### Calculation results for point defects in crystals that contain silicon, substitution energy, change in volume per atom and distance to the site's neighbours

The table lists the substitution energy, change in volume per atom and distance to the site's neighbours of 17 point defects in crystals that contain silicon. All values were calculated with PBE in Quantum ESPRESSO.

<table>
<tr><th>crystal</th><th>crystal structure</th><th>defect</th><th>substitution energy (eV)</th><th>change in volume (%)</th><th>mean distance to neighbours (Å)</th></tr>
<tr><td>SiGe3O8</td><td>Cmmm</td><td>Ag-doped, cell of 48 atoms</td><td>9.802</td><td>3.29</td><td>2.0359</td></tr>
<tr><td>SiO2</td><td>I-42d</td><td>Ga-doped, +1% biaxial strain in the (001) plane, cell of 24 atoms</td><td>5.780</td><td>3.23</td><td>1.8258</td></tr>
<tr><td>MgSiO3</td><td>Imm2</td><td>Al-doped, cell of 30 atoms</td><td>1.117</td><td>1.76</td><td>1.8946</td></tr>
<tr><td>NiSi2</td><td>fluorite</td><td>Ru-doped, cell of 24 atoms</td><td>−0.221</td><td>1.42</td><td>2.4014</td></tr>
<tr><td>Si5Ge7N16</td><td>P1</td><td>C-doped, cell of 28 atoms</td><td>2.838</td><td>1.22</td><td>1.8784</td></tr>
<tr><td>TiSi4C5</td><td>R3m</td><td>B-doped, cell of 40 atoms</td><td>1.924</td><td>1.13</td><td>1.9865</td></tr>
<tr><td>Si2GeN4</td><td>Pm</td><td>C-doped, cell of 28 atoms</td><td>2.898</td><td>1.12</td><td>1.8515</td></tr>
<tr><td>V6Ni16Si7</td><td>Fm-3m</td><td>Zn-doped, cell of 29 atoms</td><td>2.170</td><td>0.89</td><td>2.2992</td></tr>
<tr><td>Si5Sn</td><td>P3m1</td><td>As-doped, cell of 24 atoms</td><td>0.331</td><td>0.74</td><td>2.5696</td></tr>
<tr><td>W3MoSi8</td><td>P2/m</td><td>Al-doped, cell of 24 atoms</td><td>0.155</td><td>0.66</td><td>2.6522</td></tr>
<tr><td>TaSiC2</td><td>P3m1</td><td>In-doped, +1.5% biaxial strain in the (0001) plane, cell of 32 atoms</td><td>2.112</td><td>0.62</td><td>2.2114</td></tr>
<tr><td>RuSi</td><td>CsCl type</td><td>Ga-doped, cell of 32 atoms</td><td>0.399</td><td>0.34</td><td>2.5884</td></tr>
<tr><td>WSi2</td><td>I4/mmm</td><td>Mo-doped, cell of 27 atoms</td><td>−0.488</td><td>−0.08</td><td>2.6248</td></tr>
<tr><td>MoSi2C3</td><td>P3m1</td><td>N-doped, cell of 48 atoms</td><td>−1.526</td><td>−0.36</td><td>1.9886</td></tr>
<tr><td>Si4GeC3</td><td>P-43m</td><td>P-doped, cell of 32 atoms</td><td>−2.536</td><td>−1.58</td><td>2.1954</td></tr>
<tr><td>SiGeSn2</td><td>R3m</td><td>Ga-doped, cell of 28 atoms</td><td>−0.361</td><td>−2.18</td><td>2.5726</td></tr>
<tr><td>Si3Ge</td><td>R-3m</td><td>N-doped, cell of 32 atoms</td><td>1.571</td><td>−3.98</td><td>2.0587</td></tr>
</table>

In most pairs of crystals, the one with the larger change in volume per atom also has the higher substitution energy. Check Ru-doped NiSi2 and In-doped TaSiC2 for yourself. Ru-doped NiSi2 has the larger change in volume per atom (1.42 %, against 0.62 % for In-doped TaSiC2), yet its substitution energy (−0.221 eV) is lower than that of In-doped TaSiC2 (2.112 eV). The crystals that contain oxygen number 3. They have a mean change in volume per atom of 2.76 %. For the rest it is 0.00 %.